**Results for crystals of space group P3m1 that contain sulfur, formation energy, minimum direct gap and lattice parameter a**

Here are calculated values for 9 crystals of space group P3m1 that contain sulfur, covering formation energy, minimum direct gap and lattice parameter a, obtained with rSCAN using GPAW.

```
crystal	formation energy (eV/atom)	minimum direct gap (eV)	a (Å)
HgPbS2	-0.341	1.177	4.2167
CdPbS2	-0.606	2.102	4.1846
CdHgS2	-0.541	0.636	4.1804
MgHgS2	-0.964	1.242	4.1113
MgCdS2	-1.245	2.451	4.0874
ZnHgS2	-0.595	0.866	3.9641
MgZnS2	-1.323	3.041	3.9019
Ga2CS	-0.151	1.620	3.4957
Al2CS	-0.631	2.754	3.4344
```

Of all the entries, Ga2CS shows the highest formation energy (-0.151 eV/atom) and MgZnS2 the lowest (-1.323 eV/atom). Crystals with a larger minimum direct gap tend to have a lower formation energy, though the trend is not strict. The trend breaks for Ga2CS relative to ZnHgS2, where a larger minimum direct gap (1.620 eV rather than 0.866 eV) comes with a formation energy that is higher, namely -0.151 eV/atom rather than -0.595 eV/atom. Likewise, the minimum direct gap of CdPbS2 is larger than that of MgHgS2 (2.102 eV compared with 1.242 eV), although its formation energy (-0.606 eV/atom) is higher than the -0.964 eV/atom found for MgHgS2. Averaged over the 3 entries that contain magnesium, the formation energy is -1.177 eV/atom, while the remaining crystals average -0.477 eV/atom.